The surface energy, mean nearest-neighbour distance and work function of films that contain antimony

The table below lists the surface energy, mean nearest-neighbour distance and work function of 9 films that contain antimony, which I calculated with PBEsol in the unnamed plane-wave code.

```
crystal	crystal structure	film	surface energy (J/m²)	mean nearest-neighbour distance (Å)	work function (eV)
ThSbTe(100)	P4/nmm	4.4 Å	0.79	3.14	4.386
SnSb(100)	I-4m2	8.9 Å	0.39	2.99	4.355
LaAgSb2(100)	P4/nmm	6.6 Å	1.05	2.94	4.135
Sc2Sb(101)	P4/nmm	11.0 Å	1.59	2.88	2.827
YPtSb(110)	half-Heusler	11.5 Å	1.31	2.75	3.666
Hf2InPt2Sb(110)	I-42d	8.9 Å	1.88	2.67	4.273
Hf2AlPt2Sb(110)	I-42d	8.8 Å	1.95	2.60	4.142
Ti2GaPt2Sb(110)	I-42d	4.3 Å	1.73	2.50	4.247
Ni2SbAs(11-20)	P-6m2	11.3 Å	1.11	2.41	4.787
```

The mean nearest-neighbour distance ranges from 2.41 Å for Ni2SbAs(11-20) up to 3.14 Å for ThSbTe(100). As a rough rule, the larger the mean nearest-neighbour distance, the lower the surface energy, with some exceptions. Compare Hf2InPt2Sb(110) and Ni2SbAs(11-20). The mean nearest-neighbour distance is 2.67 Å for Hf2InPt2Sb(110) and 2.41 Å for Ni2SbAs(11-20), the surface energy 1.88 J/m² and 1.11 J/m². Here the crystal with the larger mean nearest-neighbour distance has the higher surface energy, contrary to the trend.